# Table: maximum shift of a host atom and defect formation energy, hydrogen interstitials

The table lists maximum shift of a host atom and defect formation energy for 13 hydrogen interstitials, all calculated with PET-OMat-S in UPET.

<table>
<tr><th>crystal</th><th>crystal structure</th><th>defect</th><th>max. shift of a host atom (Å)</th><th>defect formation energy (eV)</th></tr>
<tr><td>ZnS</td><td>wurtzite</td><td>H interstitial, −0.5% biaxial strain in the (0001) plane, cell of 37 atoms</td><td>0.797</td><td>1.647</td></tr>
<tr><td>SiGe</td><td>zinc blende</td><td>H interstitial, cell of 55 atoms</td><td>0.473</td><td>1.176</td></tr>
<tr><td>Si3Ge</td><td>P3m1</td><td>H interstitial, cell of 49 atoms</td><td>0.444</td><td>1.262</td></tr>
<tr><td>Si11Ge</td><td>P3m1</td><td>H interstitial, cell of 49 atoms</td><td>0.432</td><td>1.409</td></tr>
<tr><td>MgGaN</td><td>P4/nmm</td><td>H interstitial, cell of 25 atoms</td><td>0.355</td><td>0.249</td></tr>
<tr><td>Rb2MnTe2</td><td>Ibam</td><td>H interstitial, cell of 31 atoms</td><td>0.351</td><td>0.741</td></tr>
<tr><td>Si3Ge3N8</td><td>P3</td><td>H interstitial, cell of 29 atoms</td><td>0.182</td><td>0.802</td></tr>
<tr><td>ZrHfGeSnO8</td><td>I-4</td><td>H interstitial, cell of 25 atoms</td><td>0.149</td><td>2.917</td></tr>
<tr><td>CaAg</td><td>CsCl type</td><td>H interstitial, cell of 33 atoms</td><td>0.138</td><td>-0.293</td></tr>
<tr><td>Nb3Pb</td><td>Pm-3n</td><td>H interstitial, cell of 33 atoms</td><td>0.135</td><td>-0.119</td></tr>
<tr><td>MnRhP4</td><td>P2/m</td><td>H interstitial, cell of 25 atoms</td><td>0.111</td><td>0.741</td></tr>
<tr><td>Ni</td><td>R-3m</td><td>H interstitial, cell of 28 atoms</td><td>0.034</td><td>0.038</td></tr>
<tr><td>TlPd3</td><td>I4/mmm</td><td>H interstitial, cell of 33 atoms</td><td>0.020</td><td>-0.449</td></tr>
</table>

The largest maximum shift of a host atom in the table is that of the H interstitial in ZnS (0.797 Å), the smallest that of the H interstitial in TlPd3 (0.020 Å). The maximum shift of a host atom broadly follows the defect formation energy: a higher defect formation energy usually comes with a larger maximum shift of a host atom. The H interstitial in ZrHfGeSnO8 goes against this: its defect formation energy is higher than that of the H interstitial in SiGe (2.917 eV against 1.176 eV), yet its maximum shift of a host atom of 0.149 Å is smaller than the 0.473 Å of the H interstitial in SiGe. The defect energies are for neutral defects, with atoms exchanged with the pure elements.